Sheets that contain titanium compared by in-plane Young's modulus and mean nearest-neighbour distance

The table lists in-plane Young's modulus and mean nearest-neighbour distance for 7 sheets that contain titanium. All values were calculated with CHGNet 0.3.0 in the chgnet package.

| crystal | in-plane Young's modulus (N/m) | mean nearest-neighbour distance (Å) |
|---|---|---|
| TiO2 | 95 | 1.9820 |
| TiS2 | 56 | 2.4312 |
| ZrTiP2Cl2 | 37 | 2.4853 |
| TiTeS | 25 | 2.5555 |
| TiSe2 | 15 | 2.5700 |
| HfTi2Se6 | 24 | 2.5948 |
| TiTe2 | 15 | 2.7749 |

The largest mean nearest-neighbour distance belongs to TiTe2 (2.7749 Å), and the smallest mean nearest-neighbour distance to TiO2 (1.9820 Å). Crystals with a higher in-plane Young's modulus tend to have a smaller mean nearest-neighbour distance. Exceptions exist. Take HfTi2Se6: its in-plane Young's modulus, 24 N/m, is higher than that of TiSe2, 15 N/m. Yet its mean nearest-neighbour distance, 2.5948 Å, is larger than that of TiSe2, 2.5700 Å.